# Computed ionisation energy and band gap for films with (10-10) faces

The table below gives calculated values of the ionisation energy and band gap for 16 films with (10-10) faces. All calculations used PBE as implemented in VASP.

| crystal | crystal structure | film | ionisation energy (eV) | band gap (eV) |
|---|---|---|---|---|
| GaAlN2(10-10) | R-3m | 3.4 Å | 5.1 | 0.25 |
| AlInCu2O4(10-10) | P-3m1 | 8.1 Å | 4.9 | 0.39 |
| Pb3Te2S(10-10) | P-3m1 | 11.7 Å | 4.6 | 0.42 |
| Ba3BiN(10-10) | P6_3/mmc | 20.2 Å | 3.0 | 0.46 |
| ScGaN2(10-10) | R-3m | 3.6 Å | 4.2 | 0.58 |
| HgTe(10-10) | P3_221 | 13.7 Å | 4.8 | 0.71 |
| ZnO(10-10) | – | 11 Å, Zn at the surface | 5.8 | 0.89 |
| Sc2AlN3(10-10) | P-3m1 | 10.8 Å | 4.0 | 0.96 |
| ScInS3(10-10) | P6_3/mmc | 7.2 Å | 6.1 | 1.08 |
| Si3Sn(10-10) | P-3m1 | 3.5 Å, H-capped | 4.7 | 1.13 |
| CuCl(10-10) | wurtzite | 6.6 Å | 5.2 | 1.20 |
| Zn3Te2S(10-10) | – | 11 Å, S at the surface | 5.5 | 1.25 |
| GaN(10-10) | – | 11 Å, Ga at the surface | 5.7 | 1.46 |
| ZnS(10-10) | wurtzite | 6.7 Å | 6.0 | 2.35 |
| Al5GaN6(10-10) | P31m | 14.1 Å | 5.8 | 2.88 |
| LiCl(10-10) | wurtzite | 3.4 Å | 7.6 | 6.00 |

With few exceptions, the ionisation energy is higher where the band gap is larger. Exceptions do occur. Sc2AlN3(10-10) has a larger band gap than GaAlN2(10-10) (0.96 eV against 0.25 eV), yet its ionisation energy is lower (4.0 eV against 5.1 eV).